Films that contain oxygen, calculated electron affinity, surface energy, band gap and ionisation energy

Entries: 11 films that contain oxygen. For each, electron affinity, surface energy, band gap and ionisation energy as calculated with LDA (Quantum ESPRESSO).

```
crystal        crystal structure    film  electron affinity (eV)  surface energy (J/m²)  band gap (eV)  ionisation energy (eV)
SiO2(110)                 rutile  11.8 Å                    4.18                  1.587            4.1                   8.233
GaInO3(0001)                 R-3   9.3 Å                    4.65                  1.363            2.0                   6.630
HfO2(110)                 rutile  13.5 Å                    4.01                  1.292            3.6                   7.631
YClO(101)                 P4/nmm  13.2 Å                    2.28                  1.188            4.2                   6.446
MgO(001)               rock salt  10.4 Å                    1.75                  1.154            3.8                   5.527
In2Si2O7(110)               C2/m  15.4 Å                    5.10                  1.107            2.5                   7.599
SnO2(100)               I4_1/amd   4.0 Å                    5.81                  1.092            1.8                   7.646
Ta2O5(010)                  Cmmm   6.5 Å                    4.03                  0.958            1.9                   5.926
TiO2(110)               P4_2/mnm  16.1 Å                    5.96                  0.940            1.7                   7.647
Ag2O(111)                  Pn-3m   8.0 Å                    4.78                  0.736            0.6                   5.402
YAlO3(11-20)                P3m1   9.9 Å                    2.20                  0.563            2.8                   5.016
```

Range of electron affinity: from 1.75 eV for MgO(001) to 5.96 eV for TiO2(110). Crystals with a larger band gap mostly have a smaller electron affinity. Counterexample: band gap of SiO2(110) is larger than that of YAlO3(11-20) (4.1 eV, 2.8 eV), yet the electron affinity of SiO2(110) is larger (4.18 eV, 2.20 eV).